**Worked example: maximum gap near the Fermi level and maximum shift of a host atom of point defects in crystals that contain chlorine**

In the table that follows, each of 14 point defects in crystals that contain chlorine is listed with its maximum gap near the Fermi level and maximum shift of a host atom, as calculated in Quantum ESPRESSO with PBE.

```
crystal    crystal structure                                                                        defect  max. gap near the Fermi level (eV)  max. shift of a host atom (Å)
BaBrCl                P4/nmm                                                  Br vacancy, cell of 23 atoms                                3.59                           0.07
CdCl2                      –                                           Cd vacancy, sheet, cell of 35 atoms                                3.87                           0.15
Li6ZnCl8               Fm-3m                                              F interstitial, cell of 31 atoms                                3.22                           1.17
FeH4Cl2O2               C2/m                                                   H vacancy, cell of 35 atoms                                0.44                           0.27
Na3ICl2                P-3m1    H interstitial, +2.4% biaxial strain in the (0001) plane, cell of 25 atoms                                1.31                           0.15
Cs2KScCl6              Fm-3m                                            K-on-Cs antisite, cell of 30 atoms                                4.02                           0.04
TlCl               rock salt                                             Cl interstitial, cell of 33 atoms                                2.58                           0.58
CsClO4                 F-43m                                                  Cs vacancy, cell of 23 atoms                                5.47                           0.01
LuBi2ClO4             P4/mmm                                                  Cl vacancy, cell of 31 atoms                                1.22                           0.02
CsRbClF                 P4mm                                                  Cl vacancy, cell of 31 atoms                                3.94                           0.07
Au2BrCl               I4_1md  Au-on-Cl antisite, −2.4% biaxial strain in the (001) plane, cell of 32 atoms                                1.67                           1.06
CsSrCl3                 Cmcm                                                  Sr vacancy, cell of 29 atoms                                4.00                           1.22
NaCl               rock salt                                              O interstitial, cell of 33 atoms                                3.43                           0.64
CsMgCl3             P6_3/mmc                                             Cs interstitial, cell of 31 atoms                                4.03                           2.40
```

The maximum shift of a host atom is largest for the Cs interstitial in CsMgCl3, at 2.40 Å, and smallest for the Cs vacancy in CsClO4, at 0.01 Å. Sorting the crystals by maximum gap near the Fermi level leaves the maximum shift of a host atom scattered, so within this table the two are not clearly related. A similar maximum gap near the Fermi level does not guarantee a similar maximum shift of a host atom. For the K-on-Cs antisite in Cs2KScCl6 and the Sr vacancy in CsSrCl3 the maximum gap near the Fermi level is 4.02 eV and 4.00 eV, but the maximum shift of a host atom is 0.04 Å and 1.22 Å.